A table of minimum direct gaps for crystals of four elements

For 9 crystals of four elements, the minimum direct gaps were calculated with r2SCAN, using VASP. The results are gathered in the table below. The crystal structures were relaxed beforehand with rVV10, a different method from the one used for these values. Unlike the other columns, the mean atomic mass does not come from the calculations but from the formula of each crystal.

| crystal | structure | mean atomic mass (u) | minimum direct gap (eV) |
|---|---|---|---|
| WMoTe2Se2 | P3m1 | 115 | 1.10 |
| InGeBiTe4 | R3m | 130 | 0.91 |
| AlGaB2P4 | Pmm2 | 30 | 1.65 |
| AlGa2B2N5 | Imm2 | 26 | 3.37 |
| GeBi3SbSe7 | P3m1 | 115 | 0.42 |
| Fe2P2Br3N3 | Cm | 46 | 0.69 |
| SnPbTeSe | R3m | 133 | 0.48 |
| AlGaB2N4 | Pmm2 | 22 | 2.89 |
| Fe2As2Br3N3 | P1 | 54 | 0.65 |

Among the crystals in the table, AlGa2B2N5 has the largest minimum direct gap (3.37 eV), and GeBi3SbSe7 has the smallest minimum direct gap (0.42 eV). The minimum direct gap and the mean atomic mass tend to move in opposite directions: where the minimum direct gap is larger, the mean atomic mass is mostly lower.

An exception is WMoTe2Se2. Its minimum direct gap (1.10 eV) is larger than that of Fe2P2Br3N3 (0.69 eV), while its mean atomic mass (115 u) is higher than that of Fe2P2Br3N3 (46 u). Among the crystals, 3 contain boron. Their mean minimum direct gap is 2.64 eV, against 0.71 eV for the other crystals.